The transverse speed of sound, density and Young's modulus of selected crystals of space group Pm-3m that contain tellurium, as calculated

What follows is a table of transverse speed of sound, density and Young's modulus for 12 crystals of space group Pm-3m that contain tellurium, computed with VASP 6.6.1 at the PBEsol level.

| crystal | transverse speed of sound (km/s) | density (g/cm³) | Young's modulus (GPa) |
|---|---|---|---|
| Ca3SnTe4 | 2.2 | 4.9 | 60.32 |
| Ca4TeSe3 | 2.8 | 4.0 | 77.45 |
| Mg4Te3S | 2.8 | 4.5 | 88.36 |
| Pb4Te3Se | 1.8 | 8.3 | 68.88 |
| Sr4Te3S | 2.3 | 4.7 | 59.23 |
| SrSn3Te4 | 2.0 | 6.1 | 60.34 |
| Ca4Te3S | 2.6 | 4.1 | 68.77 |
| Ba3PbTe4 | 1.7 | 5.9 | 44.78 |
| CdPb3Te4 | 1.7 | 8.1 | 61.43 |
| Ba4TeSe3 | 2.0 | 5.1 | 53.57 |
| Ba4Te3S | 2.0 | 5.1 | 48.83 |
| Sn4TeSe3 | 2.1 | 6.3 | 73.82 |

Of all entries, Pb4Te3Se has the highest density, at 8.3 g/cm³, while Ca4TeSe3 has the lowest density, at 4.0 g/cm³. The densities and transverse speeds of sound in the table broadly move in opposite directions, so that a crystal with a higher density usually has a lower transverse speed of sound. Set against Ba3PbTe4, Sn4TeSe3 breaks the pattern: with 6.3 g/cm³ its density is higher than the 5.9 g/cm³ of Ba3PbTe4, but with 2.1 km/s its transverse speed of sound is higher than the 1.7 km/s of Ba3PbTe4. Splitting the table into the 3 crystals that contain lead and all others gives mean densities of 7.4 g/cm³ and 5.0 g/cm³, respectively. In the series Mg4Te3S 4.5 g/cm³, Ca4Te3S 4.1 g/cm³, Sr4Te3S 4.7 g/cm³, Ba4Te3S 5.1 g/cm³, where only one element changes as it moves down its group, the density does not change in one direction throughout.